# Calculated volume per atom and density of crystals of space group R-3m

For 13 crystals of space group R-3m, the volume per atom and density were calculated with PBE, using VASP 6.6.1. The results are given in the table below. The mean atomic mass in the table is not a result of the calculations. It follows directly from the formula.

```
crystal  volume per atom (Å³)  density (g/cm³)  mean atomic mass (u)
Li3H2                    10.1             0.75                   4.6
NaB6                      7.5             2.77                  12.5
MgSi2N                   15.1             2.60                  23.6
Mg2S3                    19.5             2.46                  29.0
Si3S2                    18.5             2.67                  29.7
Si2Cl                    23.9             2.12                  30.5
InB3                     12.0             5.09                  36.8
Mg2Sb                    24.7             3.82                  56.8
ScGa5S                   20.3             4.97                  60.8
NaZr2                    25.7             4.43                  68.5
Mo                       16.2             9.84                  96.0
Ta3Si2                   17.5            11.35                 119.8
BiS                      25.2             7.93                 120.5
```

The highest density in the table belongs to Ta3Si2 (11.35 g/cm³), and the lowest belongs to Li3H2 (0.75 g/cm³). The density and the mean atomic mass mostly move in the same direction. A crystal with a higher density usually also has a higher mean atomic mass. One exception: NaB6 has a higher density than Si2Cl (2.77 g/cm³ against 2.12 g/cm³), while the mean atomic mass of NaB6 is lower (12.5 u against 30.5 u). The volume per atom explains the result. At 23.9 Å³, the atoms of Si2Cl take up more room than those of NaB6, at 7.5 Å³. Since density is mean atomic mass divided by volume per atom, this makes Si2Cl the less dense crystal despite its heavier atoms. The same departure from the tendency is seen for InB3 relative to NaZr2. InB3 has a higher density, 5.09 g/cm³ as opposed to 4.43 g/cm³. Its mean atomic mass is nevertheless lower, at 36.8 u compared with 68.5 u for NaZr2. Although the atoms of NaZr2 are heavier than those of InB3, NaZr2 is the less dense crystal. Density is the mean atomic mass over the volume per atom, and the volume per atom of NaZr2 (25.7 Å³) is enough above that of InB3 (12.0 Å³) to account for the difference.

With PBE, the calculated volumes are usually slightly too large. The densities are therefore slightly lower than measured.